### Calculated ionisation energy, band gap and electron affinity of films that contain phosphorus

The following table gives the ionisation energy, band gap and electron affinity of 12 films that contain phosphorus, as calculated with AM05 in SIESTA. The atomic positions and cell shapes were taken from an earlier relaxation with PBEsol.

\begin{tabular}{lrrrrr}
\hline
crystal & crystal structure & film & ionisation energy (eV) & band gap (eV) & electron affinity (eV) \\
\hline
AlGaIn3P5(010) & Cm & 4.0 Å & 5.4 & 1.943 & 3.49 \\
AlP(10-10) & wurtzite & 10.0 Å & 5.5 & 1.760 & 3.72 \\
Sr2Zn2AsPF2(100) & – & 8 Å, P at the surface & 3.2 & 1.463 & 1.79 \\
GaP(10-10) & – & 10 Å, P at the surface & 5.1 & 1.387 & 3.72 \\
Ge2PNO(010) & Cc & 9.3 Å & 5.5 & 1.295 & 4.23 \\
Al2GaP2N(100) & Imm2 & 3.6 Å & 5.3 & 1.282 & 3.98 \\
In6SbAs3P2(10-10) & P31m & 6.4 Å & 5.0 & 1.015 & 4.03 \\
Ga3AsP2(10-10) & – & 10 Å, As at the surface & 4.7 & 1.002 & 3.66 \\
Ga3P2N(10-10) & – & 10 Å, N at the surface & 4.9 & 0.869 & 4.05 \\
BP(10-10) & wurtzite & 8.3 Å & 4.9 & 0.648 & 4.30 \\
AlInP2(11-20) & R3m & 6.0 Å & 5.2 & 0.532 & 4.71 \\
In3SbP2(010) & Imm2 & 19.4 Å & 4.5 & 0.478 & 3.98 \\
\hline
\end{tabular}

In most cases, a larger electron affinity was accompanied by a smaller band gap. An exception to this tendency was Ge2PNO(010): its electron affinity was larger than that of In3SbP2(010) (4.23 eV against 3.98 eV), yet its band gap was larger (1.295 eV against 0.478 eV). A further exception was Al2GaP2N(100), which had a larger electron affinity than Ga3AsP2(10-10) (3.98 eV against 3.66 eV), yet its band gap of 1.282 eV was larger than that of Ga3AsP2(10-10), at 1.002 eV.